# Crystals that contain tellurium, with calculated Poisson's ratio, formation energy and minimum direct gap

The table below gives Poisson's ratio, formation energy and minimum direct gap for 9 crystals that contain tellurium, calculated with PBEsol using VASP. No calculation went into the mean atomic mass. It is derived from the formula of each crystal.

```json
[
  {"crystal": "YTlTe2", "structure": "R-3m", "Poisson's ratio": 0.2480, "formation energy (eV/atom)": -1.03, "minimum direct gap (eV)": 1.1, "mean atomic mass (u)": 137},
  {"crystal": "MgTe", "structure": "zinc blende", "Poisson's ratio": 0.3555, "formation energy (eV/atom)": -0.82, "minimum direct gap (eV)": 2.3, "mean atomic mass (u)": 76},
  {"crystal": "Cs2HgTe", "structure": "Heusler", "Poisson's ratio": 0.2859, "formation energy (eV/atom)": -0.75, "minimum direct gap (eV)": 2.0, "mean atomic mass (u)": 149},
  {"crystal": "AlGaTeS2", "structure": "Pmm2", "Poisson's ratio": 0.2098, "formation energy (eV/atom)": -0.71, "minimum direct gap (eV)": 2.3, "mean atomic mass (u)": 58},
  {"crystal": "Pb2TeS", "structure": "R-3m", "Poisson's ratio": 0.2634, "formation energy (eV/atom)": -0.44, "minimum direct gap (eV)": 0.4, "mean atomic mass (u)": 144},
  {"crystal": "ZnBeTe2", "structure": "P3m1", "Poisson's ratio": 0.2685, "formation energy (eV/atom)": -0.34, "minimum direct gap (eV)": 1.8, "mean atomic mass (u)": 82},
  {"crystal": "TaAg3Te2Se2", "structure": "Cmm2", "Poisson's ratio": 0.2909, "formation energy (eV/atom)": -0.28, "minimum direct gap (eV)": 1.8, "mean atomic mass (u)": 115},
  {"crystal": "ZnBeHgTe3", "structure": "P3m1", "Poisson's ratio": 0.3061, "formation energy (eV/atom)": -0.23, "minimum direct gap (eV)": 0.5, "mean atomic mass (u)": 110},
  {"crystal": "Te8O", "structure": "C2", "Poisson's ratio": 0.2850, "formation energy (eV/atom)": -0.10, "minimum direct gap (eV)": 0.6, "mean atomic mass (u)": 115}
]
```

We see no clear connection between the formation energy and the Poisson's ratio of these crystals.